### Formation energy and volume per atom computed for crystals that contain oxygen

Listed below are 16 crystals that contain oxygen together with their formation energy and volume per atom. All values were obtained from SevenNet-l3i5 calculations performed in SevenNet 0.13.0.

```
crystal                    formation energy (eV/atom)  volume per atom (Å³)
Zr4H7O (P-43m)                                  −0.76                   9.9
Ir3RuO8 (Immm)                                  −0.85                  10.9
NaInO2 (P4mm)                                   −1.20                  14.5
Zn5Cd3O8 (Pm)                                   −1.23                  14.0
TaNb5S4O4 (Pm)                                  −1.44                  17.6
SrSn2PbO6 (P4/mmm)                              −1.76                  14.0
ZrNbGe2O6 (P4/mmm)                              −1.88                  13.9
Si3SnO8 (P2)                                    −2.22                   8.9
PbZrO3 (cubic perovskite)                       −2.38                  14.9
Si3GeO8 (P3)                                    −2.49                  16.7
NaZr2BiO6 (Pmm2)                                −2.52                  14.8
MgNb2O6 (P-42_1m)                               −2.60                  12.0
Ca2HfSnO6 (Fm-3m)                               −2.68                  13.6
LaAlO3 (P3m1)                                   −2.78                  13.8
Y2O3 (Pn-3m)                                    −3.07                  15.4
Zr3TiO8 (Pmm2)                                  −3.18                  11.5
```

These data do not suggest a clear dependence of the formation energy on the volume per atom. TaNb5S4O4 shows the largest volume per atom in the set, 17.6 Å³, while Si3SnO8 shows the smallest, 8.9 Å³. Zn5Cd3O8 and LaAlO3 differ little in the volume per atom, at 14.0 Å³ and 13.8 Å³, but their formation energy, −1.23 eV/atom and −2.78 eV/atom, is distinctly different.